This entry covers 6 point defects in crystals that contain palladium. Their maximum atomic spin moment, distance to the site's neighbours and change in volume per atom come from PBEsol calculations run in VASP.

```
crystal   crystal structure                                            defect  max. spin moment of an atom (μB)  mean distance to neighbours (Å)  change in volume (%)
FeNiPdPt               Pmmm                                            25% Ga                             3.106                            2.669                 0.534
Co5PdPt4             P4/mmm                                            25% Au                             1.828                            2.688                 1.444
Co3Pd                 P-6m2                                          11.1% Pt                             1.737                            2.595                 0.270
Fe3PdN                Pm-3m                                           12.5% O                             2.568                            1.936                 0.294
Co2Pd             CdI2 type  5.56% Ga, −1% biaxial strain in the (0001) plane                             1.722                            2.582                 0.282
Pd2Pt3                 C2/m                        Ni-doped, cell of 30 atoms                             0.002                            2.714                -0.787
```

A larger change in volume per atom tends to come with a larger maximum atomic spin moment in this table. Co5PdPt4 with 25% Au and FeNiPdPt with 25% Ga go against this: Co5PdPt4 with 25% Au has a change in volume per atom of 1.444 % and FeNiPdPt with 25% Ga one of 0.534 %, but the maximum atomic spin moment is 1.828 μB for Co5PdPt4 with 25% Au and 3.106 μB for FeNiPdPt with 25% Ga, so that of Co5PdPt4 with 25% Au is smaller. Looking at the change in volume per atom, Ni-doped Pd2Pt3 is at the low end of the table with -0.787 % and Co5PdPt4 with 25% Au at the high end with 1.444 %. For the 3 crystals that contain cobalt, the mean change in volume per atom is 0.665 %, while the other crystals average 0.014 %.